# Calculated volume per atom and effective electron mass of crystals of space group Immm

This table contains volume per atom and effective electron mass of 6 crystals of space group Immm. The values come from PBE calculations run in CP2K.

```
crystal    volume per atom (Å³)  electron mass (mₑ)
Sc2GaN3                   11.02                0.39
SiGeSn2O8                 10.84                0.18
Y2TaNbO8                  13.43                1.14
Li2PdO2                   10.84                0.83
Sc2InN3                   12.07                0.42
HfGe3O8                   10.67                0.24
```

Crystals with a larger volume per atom tend to have a larger effective electron mass as well. Compared with Li2PdO2, Sc2GaN3 has a larger volume per atom (11.02 Å³ against 10.84 Å³) but a smaller effective electron mass (0.39 mₑ against 0.83 mₑ), contrary to the tendency. The largest effective electron mass in the table belongs to Y2TaNbO8 (1.14 mₑ), the smallest to SiGeSn2O8 (0.18 mₑ).